Survey of defect formation energy, outward shift of the neighbours and maximum shift of a host atom across tin vacancies

Calculations with LDA in VASP 6.6.1 give the defect formation energy, outward shift of the neighbours and maximum shift of a host atom of 11 tin vacancies. The table collects the results.

| crystal | crystal structure | defect | defect formation energy (eV) | mean outward shift of neighbours (Å) | max. shift of a host atom (Å) |
|---|---|---|---|---|---|
| SiSn | Imm2 | Sn vacancy (site 3 of 3), cell of 29 atoms | 0.9 | -0.78 | 2.5 |
| Cs2SnCl6 | Fm-3m | Sn vacancy, cell of 35 atoms | 8.8 | -0.23 | 1.2 |
| SiGe2Sn | R3m | Sn vacancy (site 1 of 2), cell of 31 atoms | 1.8 | -0.54 | 0.7 |
| Si2GeSn | Pmm2 | Sn vacancy, +2% biaxial strain in the (001) plane, cell of 31 atoms | 2.9 | -0.42 | 0.6 |
| SiGeSn2 | P3m1 | Sn vacancy (next to 1 Ge and 3 Si), cell of 31 atoms | 2.7 | -0.42 | 0.5 |
| Si3Ge4Sn | P-43m | Sn vacancy, cell of 31 atoms | 2.6 | -0.34 | 0.3 |
| ZrSnTe | P4/nmm | Sn vacancy, cell of 23 atoms | 1.2 | -0.07 | 0.2 |
| SiGeSn2O8 | Cmm2 | Sn vacancy (site 1 of 2), cell of 23 atoms | 11.3 | 0.07 | 0.1 |
| Mg2Sn | antifluorite | Sn vacancy, cell of 23 atoms | 1.6 | -0.10 | 0.1 |
| Ta3Sn | Pm-3n | Sn vacancy, cell of 31 atoms | 4.6 | -0.08 | 0.1 |
| HfPdSn | half-Heusler | Sn vacancy, cell of 23 atoms | 4.5 | 0.01 | 0.0 |

- The maximum shift of a host atom and the outward shift of the neighbours tend to move in opposite directions. Where the maximum shift of a host atom is larger, the outward shift of the neighbours is mostly smaller.
- Compare the Sn vacancy in Cs2SnCl6 and the Sn vacancy in SiGeSn2. The maximum shift of a host atom of the Sn vacancy in Cs2SnCl6 is larger, at 1.2 Å against 0.5 Å. Yet its outward shift of the neighbours is larger: -0.23 Å against -0.42 Å.
- On average, the outward shift of the neighbours is -0.41 Å for the 6 crystals that contain silicon, and -0.09 Å for the rest.

The defect energies are for neutral defects. Atoms are taken to be exchanged with the pure elements.